Listed below are 16 crystals of space group C2/m together with their band gap on the k-point mesh and formation energy. These values were obtained from calculations with PBE+U performed in VASP 6.6.1. A gap below 0.1 eV counts as zero. The column for the mean atomic mass was determined by the formula of each compound, not by the calculations.

```
crystal      gap on the k-point mesh (eV)  mean atomic mass (u)  formation energy (eV/atom)
Na2NiF5                               2.4                    25                      −2.473
CsCrCoF6                              2.6                    40                      −2.893
RbNa7Fe2O6                            1.1                    28                      −1.544
Gd2DyGa9Au2                           0.0                   107                      −0.528
SrMn2CoO6                             0.0                    35                      −2.026
Cs2TlCoF6                             1.1                    64                      −2.569
Ti4Ni2O9F2                            2.5                    29                      −2.936
RbKCoF4                               3.3                    37                      −2.750
Mn2Co3NiO6                            0.0                    37                      −1.325
KLa2VO6                               2.6                    46                      −3.195
Rb2K2Ni3O6                            0.6                    40                      −1.263
Mn4CrO8                               0.0                    31                      −1.987
Li3VGa3O8                             1.9                    27                      −2.303
SrCr2F8                               2.7                    31                      −3.140
V4Pd2O9F2                             0.0                    35                      −1.973
Cs2Cr2Bi2O7                           1.3                    69                      −1.772
```

Crystals with a larger band gap on the k-point mesh generally had a lower formation energy. An exception to this tendency was RbNa7Fe2O6: its band gap on the k-point mesh was larger than that of SrMn2CoO6 (1.1 eV against 0.0 eV), yet its formation energy was higher (−1.544 eV/atom against −2.026 eV/atom). The tendency was also broken by Rb2K2Ni3O6, whose band gap on the k-point mesh of 0.6 eV was larger than the 0.0 eV of Mn4CrO8, even though its formation energy was higher, at −1.263 eV/atom compared with −1.987 eV/atom for Mn4CrO8.